## Substitution energy, distance to the site's neighbours and change in volume per atom for a set of point defects in crystals that contain aluminium

For 8 point defects in crystals that contain aluminium, the table gives substitution energy, distance to the site's neighbours and change in volume per atom. The values come from SevenNet-0 calculations that I run in SevenNet.

| crystal | crystal structure | defect | substitution energy (eV) | mean distance to neighbours (Å) | change in volume (%) |
|---|---|---|---|---|---|
| AlGa2In2P5 | R3m | Mg-doped, cell of 30 atoms | -0.38 | 2.49 | -0.223 |
| AlGa5As6 | P3m1 | Ti-doped, cell of 36 atoms | -0.18 | 2.46 | 0.137 |
| Zr2AlN | P6_3/mmc | Ga-doped, cell of 32 atoms | -0.17 | 3.13 | -0.112 |
| Li3Al2Pd3 | Pmm2 | Ag-doped, cell of 32 atoms | 1.02 | 2.77 | 0.747 |
| Cr2AlB2 | Cmmm | Cd-doped, +1% biaxial strain in the (100) plane, cell of 25 atoms | 2.37 | 2.35 | 1.086 |
| AlGaIn5N7 | R3m | Si-doped, cell of 42 atoms | 2.69 | 2.53 | 2.893 |
| Al2SiO5 | Pnnm | Ge-doped, cell of 32 atoms | 5.44 | 2.03 | 2.007 |
| Sc2AlInN4 | I4/mmm | Si-doped, cell of 32 atoms | 6.13 | 2.51 | 5.739 |

The substitution energy is highest for Si-doped Sc2AlInN4, at 6.13 eV, and lowest for Mg-doped AlGa2In2P5, at -0.38 eV. The change in volume per atom and the substitution energy mostly go together. A larger change in volume per atom usually comes with a higher substitution energy. Ti-doped AlGa5As6 and Ga-doped Zr2AlN go against this: Ti-doped AlGa5As6 has the larger change in volume per atom (0.137 % against -0.112 %), yet its substitution energy is lower, -0.18 eV against -0.17 eV. The crystals that contain gallium (3 of them) have a mean substitution energy of 0.71 eV, the others one of 2.96 eV.

I treat the defects as neutral and take their energies for atoms exchanged with the pure elements.